### Point defects in crystals that contain tantalum, computed substitution energy and density of states near the Fermi level

For 13 point defects in crystals that contain tantalum, substitution energy and density of states near the Fermi level were calculated with PBEsol, using Quantum ESPRESSO. The results are tabulated below.

```
crystal	crystal structure	defect	substitution energy (eV)	DOS within 0.4 eV of the Fermi level (states/eV per atom)
TaAgS3	Cmcm	As-doped, cell of 30 atoms	1.67	0.1
Ta2NbN3	P-6	W-doped, cell of 36 atoms	1.76	0.2
TaCrO4	Cmmm	Nb-doped, cell of 24 atoms	0.57	0.2
TiTaC2	R-3m	Zr-doped, cell of 28 atoms	-0.14	0.3
TiTa2C3	P-3m1	B-doped, cell of 24 atoms	0.13	0.3
HfTaNb2C4	P4/mmm	Sn-doped, cell of 32 atoms	5.47	0.3
TaSiC2	R3m	P-doped, cell of 28 atoms	-0.45	0.3
Zr3TaAl2C2	P3m1	O-doped, cell of 32 atoms	-3.88	0.4
Ta3NbC3	R3m	P-doped, cell of 28 atoms	1.96	0.4
TaNbN	P3m1	Se-doped, cell of 27 atoms	4.88	0.5
TiTaSi2	Immm	Nb-doped, cell of 32 atoms	0.56	0.5
Ta2Al5Ag	P4/mmm	Ga-doped, cell of 32 atoms	0.06	0.5
Ta2RuW	P4/mmm	Mo-doped, cell of 32 atoms	0.88	0.6
```

The table gives no clear connection between density of states near the Fermi level and substitution energy. Mean substitution energy: 3.52 eV for the 4 crystals that contain niobium, −0.07 eV for the rest. At the top of the substitution energy range is Sn-doped HfTaNb2C4 with 5.47 eV. At the bottom is O-doped Zr3TaAl2C2 with −3.88 eV.